## Calculated minimum optical phonon frequency, Poisson's ratio, elastic constant C11 and elastic constant C44 of crystals of four elements

Below are calculated minimum optical phonon frequency, Poisson's ratio, elastic constant C11 and elastic constant C44 for 18 crystals of four elements. The method throughout is PET-OMat-S, and the code is UPET.

| crystal | structure | min. optical phonon at Γ (cm⁻¹) | Poisson's ratio | C11 (GPa) | C44 (GPa) |
|---|---|---|---|---|---|
| Zr3Co3SiGe2 | P-6 | 63.79 | 0.30 | 228.4 | 110.3 |
| SrTiNi2Sb2 | R3m | 74.23 | 0.26 | 140.7 | 38.6 |
| CaCu2GeSe4 | I-42m | 46.85 | 0.37 | 76.6 | 21.6 |
| Ti2NbCN2 | I4/mmm | 157.96 | 0.26 | 474.2 | 123.6 |
| Zr2Hf2CN3 | R-3m | 94.53 | 0.24 | 422.8 | 160.3 |
| Ti2VCN2 | P3m1 | 126.12 | 0.25 | 473.8 | 166.6 |
| TaNi6Si3Ge3 | P-6m2 | −93.77 | 0.30 | 233.3 | 82.2 |
| Ga4Sb2PN | R3m | 43.56 | 0.40 | 61.7 | 25.8 |
| MgZn2SeS2 | I-4m2 | 71.14 | 0.31 | 103.3 | 34.8 |
| K3TaBi2O9 | P4/mmm | −214.30 | 0.19 | 271.6 | 60.4 |
| Al3Co3CuPt | P4mm | 90.41 | 0.30 | 230.9 | 124.2 |
| LiNdMgHg | F-43m | 84.50 | 0.39 | 44.4 | 16.6 |
| Sc2TaNbN4 | P-6m2 | 118.77 | 0.20 | 527.9 | 189.1 |
| FeCo3Ni3Pd | P4mm | 123.17 | 0.31 | 240.3 | 108.1 |
| Li2MoGeO6 | R-3 | 80.53 | 0.22 | 282.8 | 111.6 |
| ZrFePdSi2 | I-4m2 | 124.76 | 0.30 | 235.1 | 76.7 |
| Ti2VC2N | I4mm | 227.03 | 0.23 | 506.2 | 159.8 |
| ZrMn6Al3As3 | P-6m2 | 105.17 | 0.22 | 284.9 | 82.2 |

The minimum optical phonon frequency ranges from −214.30 cm⁻¹ for K3TaBi2O9 up to 227.03 cm⁻¹ for Ti2VC2N. Crystals with a higher elastic constant C11 tend to have a higher minimum optical phonon frequency as well, though this is a tendency and not a strict rule. Take K3TaBi2O9 (elastic constant C11 271.6 GPa, minimum optical phonon frequency −214.30 cm⁻¹) and LiNdMgHg (elastic constant C11 44.4 GPa, minimum optical phonon frequency 84.50 cm⁻¹). The first has the higher elastic constant C11, but its minimum optical phonon frequency is lower, which goes against the trend. Zr2Hf2CN3 and ZrFePdSi2 likewise do not follow the tendency. Although Zr2Hf2CN3 has the higher elastic constant C11 of the two (422.8 GPa versus 235.1 GPa), Zr2Hf2CN3 has a lower minimum optical phonon frequency, with 94.53 cm⁻¹ versus 124.76 cm⁻¹ for ZrFePdSi2. For TaNi6Si3Ge3 the elastic constant C11 is 233.3 GPa and the minimum optical phonon frequency is −93.77 cm⁻¹. For Al3Co3CuPt the elastic constant C11 is almost the same, 230.9 GPa, but the minimum optical phonon frequency is 90.41 cm⁻¹. Averaged over the 3 crystals that contain tantalum, the minimum optical phonon frequency is −63.10 cm⁻¹, compared with 100.92 cm⁻¹ for the remaining ones. Read the minus signs in the frequency column as imaginary frequencies. A structure that shows one is not stable in this form, however reasonable it looks otherwise.